Maximum atomic spin moment and gap between filled and empty levels for a set of point defects in crystals that contain oxygen

For 7 point defects in crystals that contain oxygen, we calculated the maximum atomic spin moment and gap between filled and empty levels with PBE, using GPAW 26.7.0, and collect the results in the following table.

\begin{tabular}{lrrrr}
\hline
crystal & crystal structure & defect & max. spin moment of an atom (μB) & gap between filled and empty levels (eV) \\
\hline
VAl3O6 & R3 & V vacancy, cell of 39 atoms & 0.971 & 0.48 \\
Cd2Sn3O8 & C2/m & Cd vacancy, cell of 25 atoms & 0.259 & 0.00 \\
InNi2SbO6 & R3 & 25\% Zn & 1.604 & 0.13 \\
SnO2 & Cmmm & 6.25\% P, −2.4\% biaxial strain in the (110) plane & 0.328 & 0.15 \\
ZrHf3O8 & Pmm2 & V-doped, cell of 24 atoms & 0.914 & 0.14 \\
Ti3MnO8 & P6\_3mc & Mn-on-Ti antisite, cell of 24 atoms & 2.769 & 1.53 \\
ZnCdSn2O6 & R3 & Sn vacancy (site 1 of 2), cell of 39 atoms & 0.310 & 0.00 \\
\hline
\end{tabular}

The 3 crystals that contain tin have a mean gap between filled and empty levels of 0.05 eV, compared with 0.57 eV for the remaining crystals. In most cases, a larger gap between filled and empty levels goes together with a larger maximum atomic spin moment. A comparison of SnO2 with 6.25% P with InNi2SbO6 with 25% Zn runs against this tendency: SnO2 with 6.25% P has a larger gap between filled and empty levels (0.15 eV against 0.13 eV), and yet its maximum atomic spin moment, 0.328 μB, is smaller than the 1.604 μB of InNi2SbO6 with 25% Zn.